Computed work function, density of states near the Fermi level and mean nearest-neighbour distance for films with (10-10) faces that contain silver

I computed the work function, density of states near the Fermi level and mean nearest-neighbour distance of 6 films with (10-10) faces that contain silver at the PBE level with VASP, and the table below summarizes the values.

<table>
<tr><th>crystal</th><th>film</th><th>work function (eV)</th><th>DOS within 0.2 eV of the Fermi level (states/eV per atom)</th><th>mean nearest-neighbour distance (Å)</th></tr>
<tr><td>Zn3Ag2(10-10)</td><td>12 Å, Ag at the surface</td><td>4.651</td><td>0.29</td><td>2.656</td></tr>
<tr><td>Ti4Ag(10-10)</td><td>13 Å, Ag at the surface</td><td>4.306</td><td>1.03</td><td>2.840</td></tr>
<tr><td>CuAgAuSn(10-10)</td><td>8 Å, Ag at the surface</td><td>4.289</td><td>0.34</td><td>2.627</td></tr>
<tr><td>Li2ZnAg3(10-10)</td><td>8 Å, Zn at the surface</td><td>4.152</td><td>0.44</td><td>2.729</td></tr>
<tr><td>Li2CdAg3(10-10)</td><td>8 Å, Cd at the surface</td><td>4.058</td><td>0.36</td><td>2.773</td></tr>
<tr><td>LiAg(10-10)</td><td>8 Å, Li at the surface</td><td>3.390</td><td>0.32</td><td>2.729</td></tr>
</table>

The lowest density of states near the Fermi level in this set is that of Zn3Ag2(10-10) (0.29 states/eV per atom), and the highest is that of Ti4Ag(10-10) (1.03 states/eV per atom). Looking at the densities of states near the Fermi level and mean nearest-neighbour distances together, a higher density of states near the Fermi level is mostly accompanied by a larger mean nearest-neighbour distance. For CuAgAuSn(10-10) and Zn3Ag2(10-10), the trend is reversed: CuAgAuSn(10-10) has the higher density of states near the Fermi level of the two (0.34 states/eV per atom and 0.29 states/eV per atom), but the mean nearest-neighbour distance of CuAgAuSn(10-10) (2.627 Å) is smaller than that of Zn3Ag2(10-10) (2.656 Å).